The following data cover 10 films with (010) faces. For each, the table gives the surface energy, mean nearest-neighbour distance, electron affinity and minimum direct gap, calculated with PBE in the unnamed code.

```
crystal          crystal structure    film  surface energy (J/m²)  mean nearest-neighbour distance (Å)  electron affinity (eV)  minimum direct gap (eV)
Ga2InAs3(010)                 Imm2   6.2 Å                    0.6                                 2.51                    4.74                      1.0
GaIn2Sb2As(010)                 Cm   6.7 Å                    0.4                                 2.63                    4.36                      0.7
Sc2InN3(010)                  Immm   4.6 Å                    0.9                                 2.20                    2.65                      1.6
YSc2N3(010)                   C2/m   9.9 Å                    2.1                                 2.15                    2.28                      0.9
ZnCdHgTe3(010)                Imm2   6.9 Å                    0.2                                 2.74                    3.95                      1.1
Ga3As2P(010)                  Imm2  18.0 Å                    0.6                                 2.42                    4.00                      1.0
AlBN2(010)                  Pmc2_1  15.1 Å                    2.7                                 1.66                    3.10                      2.2
CoP2(010)                   P2_1/c   5.5 Å                    1.5                                 2.17                    4.82                      0.6
YGaIn2N4(010)                   Cm   3.6 Å                    0.9                                 1.97                    2.76                      1.4
SiGe2Pb(010)                    Cm   4.2 Å                    0.5                                 2.49                    4.23                      0.7
```

As a rule, crystals with a higher surface energy have a smaller mean nearest-neighbour distance, though the tendency is not strict. Compare CoP2(010) with YGaIn2N4(010): the surface energy of CoP2(010) is higher (1.5 J/m² against 0.9 J/m²), while its mean nearest-neighbour distance is larger (2.17 Å against 1.97 Å). This runs against the tendency. Among these crystals the surface energy is highest for AlBN2(010) and lowest for ZnCdHgTe3(010), with values of 2.7 J/m² and 0.2 J/m². For the 4 crystals that contain nitrogen, the mean surface energy comes to 1.7 J/m². The remaining crystals give a mean of 0.6 J/m².